Tabulated are calculated change in volume per atom and distance to the site's neighbours (PBEsol, the unnamed code) for 17 point defects in crystals that contain indium.

| crystal | crystal structure | defect | change in volume (%) | mean distance to neighbours (Å) |
|---|---|---|---|---|
| In6As5P | P3m1 | Ga-doped, cell of 48 atoms | -0.866 | 2.47 |
| InTe | I4/mcm | 6.25% Se, +1% biaxial strain in the (001) plane | -0.634 | 2.63 |
| GaInSb2 | R3m | 25% Te | 4.247 | 2.92 |
| ScAlIn3N5 | R3m | O-doped, cell of 30 atoms | 0.925 | 2.17 |
| In2O3 | Ia-3 | Sn-doped, cell of 40 atoms | 0.585 | 2.10 |
| InSe | Pnnm | P-doped, cell of 32 atoms | -2.522 | 2.58 |
| InSb | zinc blende | Rh-doped, cell of 32 atoms | -2.416 | 2.53 |
| AlGa2InSb4 | Pmm2 | 12.5% Ge | -2.701 | 2.55 |
| In2S3 | R-3c | Y-doped, cell of 30 atoms | 1.128 | 2.70 |
| InPt7 | Fm-3m | Cd-doped, cell of 64 atoms | -0.102 | 2.80 |
| InN | rock salt | Si-doped, cell of 32 atoms | 4.997 | 2.52 |
| Al2GaInN4 | P-42m | Ge-doped, +1% biaxial strain in the (001) plane, cell of 32 atoms | 0.518 | 1.92 |
| InCd2AgS4 | I-42m | Pb-doped, cell of 40 atoms | 1.151 | 2.66 |
| In2CS | P3m1 | 12.5% Sn, +1% biaxial strain in the (0001) plane | 0.558 | 2.16 |
| MgAlInO4 | R3m | Hg-doped, cell of 28 atoms | 4.347 | 2.14 |
| Ga2In2Sb3As | Cm | Al-doped, cell of 32 atoms | 0.143 | 2.66 |
| MgHfIn2O6 | P-3m1 | Bi-doped, cell of 40 atoms | 2.804 | 2.41 |

The distance to the site's neighbours is largest for GaInSb2 with 25% Te, at 2.92 Å, and smallest for Ge-doped Al2GaInN4, at 1.92 Å. Across the table, the distance to the site's neighbours gives little indication of the change in volume per atom. O-doped ScAlIn3N5 and Hg-doped MgAlInO4 have nearly the same distance to the site's neighbours (2.17 Å and 2.14 Å) but clearly different changes in volume per atom (0.925 % and 4.347 %). A mean distance to the site's neighbours of 2.19 Å holds for the 4 crystals that contain aluminium, compared with 2.55 Å for the others.